# Electron affinity, ionisation energy and band gap of single layers

This table holds calculated electron affinity, ionisation energy and band gap for 15 single layers. The method was LDA, run in CP2K 2026.2.

```
crystal,electron affinity (eV),ionisation energy (eV),band gap (eV)
TiS3,5.22,5.37,0.15
CrGeTe3,4.86,5.16,0.30
ZrTiSn2Se8,5.57,5.93,0.36
SnBi2Te4,4.48,5.20,0.73
BAs,4.28,5.02,0.74
Bi,3.67,4.44,0.78
Sc2TeSeS,4.89,5.78,0.89
Sc2Se3,5.15,6.34,1.19
GaSBr,5.13,6.48,1.35
GaP,4.16,5.51,1.35
Ga5InTe6,3.97,5.47,1.50
AlTe,3.42,4.94,1.52
InI3,4.71,6.38,1.67
GeC,2.65,4.74,2.09
GeSiC2,2.70,5.04,2.34
```

The band gap ranges from 0.15 eV for TiS3 to 2.34 eV for GeSiC2. Here band gap and electron affinity mostly move in opposite directions. A larger band gap usually comes with a smaller electron affinity. InI3 and Bi break the pattern. With 1.67 eV against 0.78 eV, InI3 has the larger band gap. Its electron affinity of 4.71 eV is larger than the 3.67 eV of Bi.